Crystals that contain titanium: formation energies

This table holds calculated formation energies for 15 crystals that contain titanium. The calculations used PBE and were run in VASP 6.6.1. Unlike the other columns, the mean atomic mass follows directly from the formula.

| crystal | structure | mean atomic mass (u) | formation energy (eV/atom) |
|---|---|---|---|
| TiZnSb2 | R3m | 89.2 | 0.113 |
| TiVWGe6 | P2 | 79.8 | -0.167 |
| Ti2TaCo8W | R3m | 77.7 | -0.193 |
| Hf2TiC2N | P-3m1 | 73.8 | -1.262 |
| TiTa2Nb2N5 | R3m | 66.6 | -1.095 |
| TiWN2 | P-6 | 64.9 | -0.990 |
| Ti2WSnS8 | C2/m | 54.6 | -0.828 |
| TiAlNi6 | P4/mmm | 53.4 | -0.478 |
| SrZrTiPbO6 | Pm | 53.0 | -2.813 |
| HfTi3MoN5 | R3m | 48.8 | -1.402 |
| Ti3Fe3C | Fd-3m | 46.2 | -0.421 |
| TiCu2WO6 | R3 | 45.5 | -1.788 |
| ZrTiSi4 | P2_1/m | 41.9 | -0.600 |
| LuSc2TiO6 | R32 | 40.9 | -3.125 |
| YTiAl2O6 | I-42m | 28.7 | -2.943 |

- Of all crystals listed, TiZnSb2 has the highest formation energy (0.113 eV/atom) and LuSc2TiO6 the lowest (-3.125 eV/atom).
- In most cases, the crystal with the higher mean atomic mass also has the higher formation energy.
- An exception: Hf2TiC2N has a higher mean atomic mass than Ti3Fe3C (73.8 u against 46.2 u), yet its formation energy of -1.262 eV/atom is lower than the -0.421 eV/atom of Ti3Fe3C.
- With 46.2 u and 45.5 u, the mean atomic masses of Ti3Fe3C and TiCu2WO6 nearly match. Their formation energies, -0.421 eV/atom and -1.788 eV/atom, do not.
- Mean formation energy: -2.667 eV/atom for the 4 crystals that contain oxygen, -0.666 eV/atom for the rest.